The table gives mean nearest-neighbour distance, density and formation energy of 10 crystals that contain mercury. These are calculated values, obtained with PBEsol in Quantum ESPRESSO 7.5. The calculations do not give the mean atomic mass. The formula fixes it.

```
crystal        structure  mean nearest-neighbour distance (Å)  density (g/cm³)  mean atomic mass (u)  formation energy (eV/atom)
HgCdTe2             R-3m                                2.997              8.7                 142.1                      -0.145
Cd3HgTe3Se           R3m                                2.754              6.3                 124.9                      -0.330
Cs2MnHgF6          Fm-3m                                2.227              5.2                  63.5                      -2.391
Cs2HgBiF6          Fm-3m                                2.501              6.0                  78.9                      -2.252
Hg2PBr               R3m                                2.556              7.3                 128.0                      -0.138
Cd3HgAs8            C222                                2.533              6.3                  94.8                      -0.008
Cd4HgTe5            Imm2                                2.816              6.2                 128.8                      -0.318
Hg2Ge       antifluorite                                2.849             11.1                 157.9                       0.155
Zn4HgAs3          P4/mmm                                2.612              7.1                  85.9                       0.024
GaHgTe2             R-3m                                2.908              8.5                 131.4                      -0.168
```

In most cases, a higher density goes with a higher formation energy. The trend fails for HgCdTe2 and Zn4HgAs3. Of the two, HgCdTe2 has the higher density, at 8.7 g/cm³ against 7.1 g/cm³. Yet its formation energy of -0.145 eV/atom is lower than the 0.024 eV/atom of Zn4HgAs3. Hg2Ge has the highest formation energy in the table, at 0.155 eV/atom. Cs2MnHgF6 has the lowest, at -2.391 eV/atom.